Here are the mean nearest-neighbour distance, density and band gap I calculated for 11 crystals of space group P4/mmm that contain iodine, using PBE as implemented in VASP. I included the mean atomic mass, though it comes from the formula alone and not from the calculations.

| crystal | mean atomic mass (u) | mean nearest-neighbour distance (Å) | density (g/cm³) | band gap (eV) |
|---|---|---|---|---|
| NaLiICl | 48 | 2.8917 | 3.06 | 4.18 |
| Cs4RbI3Br2 | 116 | 3.8839 | 4.15 | 3.54 |
| CsPbIBr2 | 125 | 3.2952 | 4.48 | 1.56 |
| CsGeIBr2 | 98 | 3.0849 | 4.31 | 0.61 |
| CsKSn2I6 | 117 | 3.3931 | 3.92 | 0.48 |
| CsSnIBr2 | 108 | 3.2367 | 4.06 | 0.47 |
| Cs2GaAuI6 | 129 | 3.1321 | 5.29 | 0.00 |
| Cs2TlAuI6 | 143 | 3.1933 | 5.21 | 0.00 |
| Cs2InAuI6 | 134 | 3.2002 | 5.15 | 0.00 |
| Cd2SbI | 118 | 3.0916 | 6.53 | 0.00 |
| Cs2LiInI6 | 115 | 3.1645 | 4.26 | 0.00 |

Among the crystals that contain gold, of which there are 3, the mean band gap comes to 0.00 eV. The other crystals have a mean of 1.35 eV. The density and the band gap broadly run against each other here, so that a higher density usually comes with a smaller band gap. Not every pair fits, though. CsPbIBr2 has a density of 4.48 g/cm³ and CsSnIBr2 one of 4.06 g/cm³, so CsPbIBr2 is the one with the higher density, and still its band gap of 1.56 eV is larger than the 0.47 eV of CsSnIBr2. The same happens with Cs4RbI3Br2 and CsKSn2I6. At 4.15 g/cm³, Cs4RbI3Br2 has a higher density than CsKSn2I6 (3.92 g/cm³), but its band gap (3.54 eV) is still larger than that of CsKSn2I6 (0.48 eV). Keep in mind that PBE tends to give slightly larger volumes than measured, so the densities are slightly too low. Calculations of this kind don't show whether all of these crystals can actually be made, and some of them exist only on paper.